This memo reports electron affinity and minimum direct gap for 13 sheets that contain sulfur. All values come from HSE06@PBE calculations in GPAW 26.7.0. These calculations use structures previously relaxed with PBE+D3(BJ).

| crystal | form | electron affinity (eV) | minimum direct gap (eV) |
|---|---|---|---|
| HfPtS4 | 3 layers | 4.95 | 1.9 |
| SnP2S6 | 2 layers | 4.73 | 2.2 |
| HfS3 | 2 layers | 4.44 | 2.1 |
| Sb4Se5S | 2 layers | 4.05 | 1.5 |
| SiS2 | single layer | 2.81 | 4.6 |
| ZrHf2SeS5 | 2 layers | 4.83 | 1.9 |
| GeSnS4 | 2 layers | 5.41 | 1.9 |
| ZrHf3S8 | 2 layers | 4.84 | 2.1 |
| Ga3InSe2S2 | 2 layers | 3.79 | 2.4 |
| ZnPS3 | 2 layers | 3.43 | 3.6 |
| PtSnS4 | 3 layers | 4.68 | 2.1 |
| GeS2 | 4 layers | 4.13 | 2.4 |
| In2S3 | single layer | 5.63 | 2.0 |

The electron affinity and the minimum direct gap mostly move in opposite directions across the table. Compare ZrHf3S8 and Sb4Se5S. The electron affinity of ZrHf3S8 is larger, 4.84 eV against 4.05 eV, yet its minimum direct gap of 2.1 eV is larger than the 1.5 eV of Sb4Se5S. In2S3 tops the table in electron affinity with 5.63 eV. SiS2 sits at the bottom with 2.81 eV.